### Crystals that contain nitrogen, with calculated minimum direct gaps

This table gives the minimum direct gaps of 16 crystals that contain nitrogen. The values come from LDA calculations run in Quantum ESPRESSO. A prior relaxation with PBEsol provided the structures for these calculations. The mean atomic mass follows directly from the formula of each crystal.

```
crystal        structure  mean atomic mass (u)  minimum direct gap (eV)
LaCN2Cl           P2_1/m                    43                      3.6
Li2ZrN2            P-3m1                    27                      2.3
NbNO                C2/m                    41                      1.8
Sc2InN3             Immm                    41                      1.6
Y2ScInN4             R3m                    49                      1.4
YSc2Ga3N6           P3m1                    39                      1.3
YSc2AlN4              Cm                    33                      1.2
CsReN2F2            C2/c                    64                      1.1
InAlN2            Pmn2_1                    42                      1.1
ScN             P6_3/mmc                    29                      1.0
La3Ti2N3O4         I-4m2                    52                      0.9
LiZnN       half-Heusler                    29                      0.8
GaInN2                Cm                    53                      0.6
Sn3N4              Fd-3m                    59                      0.5
Sc3AlN4             Pmmm                    27                      0.2
Y4Sc3GaN8           P2/m                    42                      0.2
```

These data show no clear dependence of the mean atomic mass on the minimum direct gap.